Calculations with PBEsol, performed in the unnamed code, provide the mean nearest-neighbour distance and surface energy of 8 films with (11-20) faces, which are shown in the table.

```
crystal            crystal structure   film  mean nearest-neighbour distance (Å)  surface energy (J/m²)
MgAu2Sn2Pb(11-20)                R3m  6.9 Å                                2.761                    0.7
Li4MgHg2Ge(11-20)                R3m  4.6 Å                                2.706                    0.7
CsCd4P3(11-20)                  R-3m  6.5 Å                                2.686                    0.5
Al4Sb3As(11-20)                  R3m  6.4 Å                                2.580                    0.7
Ga5AsP4(11-20)                   R3m  5.8 Å                                2.347                    0.9
YScInN3(11-20)                  P3m1  5.0 Å                                2.134                    2.4
MgZnO2(11-20)                    R3m  4.8 Å                                1.890                    1.3
InCuO2(11-20)                   R-3m  6.6 Å                                1.889                    0.9
```

The surface energy ranges from 0.5 J/m² for CsCd4P3(11-20) to 2.4 J/m² for YScInN3(11-20). A larger mean nearest-neighbour distance usually goes together with a lower surface energy in this table. Not every pair follows this rule. With 2.761 Å against 2.686 Å, MgAu2Sn2Pb(11-20) has a larger mean nearest-neighbour distance than CsCd4P3(11-20), but its surface energy is higher: 0.7 J/m² compared with 0.5 J/m². YScInN3(11-20) and InCuO2(11-20) also do not follow the tendency. Of the two, YScInN3(11-20) has the larger mean nearest-neighbour distance, 2.134 Å against 1.889 Å. Its surface energy, however, is higher, at 2.4 J/m² against 0.9 J/m² for InCuO2(11-20).